## Table of formation energy, refractive index at 193 nm and minimum direct gap for crystals of space group Fm-3m

The table below lists formation energy, refractive index at 193 nm and minimum direct gap for 8 crystals of space group Fm-3m. All values were calculated with PBEsol in VASP 6.6.1.

```
crystal    formation energy (eV/atom)  refractive index at 193 nm  minimum direct gap (eV)
TiSnF6                         −2.991                        0.50                     2.47
TiSnCl6                        −1.299                        0.99                     1.46
LaTaSn2O6                      −2.127                        1.27                     1.18
TiSnBr6                        −1.046                        1.39                     1.26
TaInSn2O6                      −1.792                        1.45                     1.86
TaAlSn2O6                      −2.233                        1.50                     1.78
ScTaSn2O6                      −2.336                        1.64                     1.78
Ba2TaAsO6                      −2.605                        1.78                     2.19
```

There is no clear link between refractive index at 193 nm and formation energy among these crystals. Averaged over the 5 crystals that contain tantalum, the refractive index at 193 nm is 1.53. For the rest it is 0.96.